**Point defects in crystals that contain aluminium: gap between filled and empty levels and defect formation energy**

For 12 point defects in crystals that contain aluminium, the gap between filled and empty levels and defect formation energy below were calculated with r2SCAN in VASP 6.6.1.

| crystal | crystal structure | defect | gap between filled and empty levels (eV) | defect formation energy (eV) |
|---|---|---|---|---|
| Sc3Al2GaN6 | R3 | Ga-on-Sc antisite, cell of 24 atoms | 3.2 | 2.318 |
| Al2Ga4As3P3 | P3m1 | P-on-As antisite (site 3 of 3), cell of 36 atoms | 1.3 | -0.154 |
| AlGaInN3 | P3m1 | Al-on-Ga antisite, cell of 24 atoms | 1.3 | -1.905 |
| AlGa2Sb3 | Imm2 | Ga-on-Al antisite, cell of 30 atoms | 0.8 | 0.044 |
| Al4AsP3 | Cm | As-on-Al antisite (site 1 of 4), cell of 48 atoms | 0.6 | 2.979 |
| ZnAl2O4 | spinel | Al-on-Zn antisite, cell of 28 atoms | 0.0 | 0.093 |
| AlGaIn2Sb4 | Cm | Sb vacancy (next to 1 Al, 2 Ga and 1 In), cell of 31 atoms | 0.0 | 3.086 |
| Al3In3Sb5As | Pmm2 | Sb vacancy (site 1 of 5), cell of 23 atoms | 0.0 | 3.001 |
| GaAlAs2 | Cm | As vacancy (site 2 of 6), cell of 35 atoms | 0.0 | 4.260 |
| Sc3AlGaN5 | Cm | Sc vacancy (site 2 of 3), cell of 29 atoms | 0.0 | 9.618 |
| TaAlO4 | Pbcn | H interstitial, cell of 49 atoms | 0.0 | 1.607 |
| AlGaInAs3 | Imm2 | Al vacancy, cell of 29 atoms | 0.0 | 4.378 |

Crystals with a larger gap between filled and empty levels mostly have a lower defect formation energy. The tendency does not hold for the Ga-on-Sc antisite in Sc3Al2GaN6 against the Ga-on-Al antisite in AlGa2Sb3. With a gap between filled and empty levels of 3.2 eV against 0.8 eV, the Ga-on-Sc antisite in Sc3Al2GaN6 still has a defect formation energy of 2.318 eV, which is higher than the 0.044 eV of the Ga-on-Al antisite in AlGa2Sb3.

Neutral defects only, with energies for exchange of atoms with the pure elements.